Using the unnamed code at the r2SCAN level, we calculated the Fermi velocity, mean nearest-neighbour distance and density of states near the Fermi level of 9 crystals of two elements. The values are listed below. Note the mean atomic mass column: it comes straight from the formula rather than from the calculations.

```
crystal           mean Fermi velocity (×10⁵ m/s)  mean nearest-neighbour distance (Å)  DOS within 0.2 eV of the Fermi level (states/eV per atom)  mean atomic mass (u)
TiNi (P4/nmm)                               2.25                                 2.48                                                       1.18                  53.3
NbNi3 (I4/mmm)                              4.21                                 2.55                                                       0.40                  67.2
PtRh (P-3m1)                                3.35                                 2.68                                                       1.70                 149.0
HfSi (Cmmm)                                 5.49                                 2.71                                                       0.42                 103.3
Ti3W (P4/mmm)                               3.00                                 2.75                                                       1.67                  81.9
TaAu2 (I4/mmm)                              4.22                                 2.82                                                       0.60                 191.6
GaSn (I-4m2)                               11.76                                 2.84                                                       0.47                  94.2
NbAu3 (P4/mmm)                              6.28                                 2.89                                                       0.54                 171.0
DyAl (CsCl type)                            0.74                                 3.12                                                       4.32                  94.7
```

The density of states near the Fermi level and the Fermi velocity broadly move in opposite directions. A crystal with a higher density of states near the Fermi level will usually have a lower Fermi velocity, though not always. NbAu3 and NbNi3 go against this tendency. The density of states near the Fermi level is higher for NbAu3 (0.54 states/eV per atom) than for NbNi3 (0.40 states/eV per atom), whereas the Fermi velocity of NbAu3, 6.28 ×10⁵ m/s, is higher than that of NbNi3, 4.21 ×10⁵ m/s.

PtRh likewise does not follow the trend when set against TiNi. Its density of states near the Fermi level is higher (1.70 states/eV per atom versus 1.18 states/eV per atom), whereas its Fermi velocity is higher (3.35 ×10⁵ m/s versus 2.25 ×10⁵ m/s). The highest density of states near the Fermi level here is that of DyAl, 4.32 states/eV per atom, and the lowest is found for NbNi3, 0.40 states/eV per atom.